Calculated substitution energy and density of states near the Fermi level for point defects in crystals that contain iron

For 11 point defects in crystals that contain iron, the table gives the substitution energy and density of states near the Fermi level as calculated with PBE in Quantum ESPRESSO 7.5.

\begin{tabular}{lrrrr}
\hline
crystal & crystal structure & defect & substitution energy (eV) & DOS within 0.4 eV of the Fermi level (states/eV per atom) \\
\hline
FeAuPd6 & P4/mmm & Pt-doped, cell of 32 atoms & 0.17 & 0.976 \\
TiFeSb & half-Heusler & Nb-doped, cell of 24 atoms & 0.18 & 0.827 \\
ScFe2 & cubic Laves & Y-doped, cell of 24 atoms & 0.76 & 0.824 \\
HfFe2 & cubic Laves & Zn-doped, cell of 24 atoms & 0.55 & 0.793 \\
VFeCoGe & F-43m & Ta-doped, cell of 32 atoms & 0.17 & 0.676 \\
La2FeCoSi2 & P-4m2 & Ge-doped, cell of 24 atoms & 0.30 & 0.667 \\
Li2Fe2AsP & P4mm & Se-doped, cell of 24 atoms & 0.48 & 0.539 \\
FeNiB2 & Amm2 & Ga-doped, cell of 24 atoms & 2.59 & 0.455 \\
Be5Al4Fe2 & C2/m & Li-doped, cell of 33 atoms & 0.99 & 0.392 \\
SrFeCO2 & P4/mmm & Ni-doped, cell of 30 atoms & 1.26 & 0.369 \\
Li2FeCoP2 & P-4m2 & Cu-doped, cell of 24 atoms & 1.10 & 0.314 \\
\hline
\end{tabular}

Crystals with a higher substitution energy mostly have a lower density of states near the Fermi level. The tendency fails for Y-doped ScFe2 against Ge-doped La2FeCoSi2: the substitution energy of Y-doped ScFe2 is higher (0.76 eV versus 0.30 eV), and still its density of states near the Fermi level is higher (0.824 states/eV per atom versus 0.667 states/eV per atom). The defects are neutral, and their energies refer to atoms exchanged with the pure elements.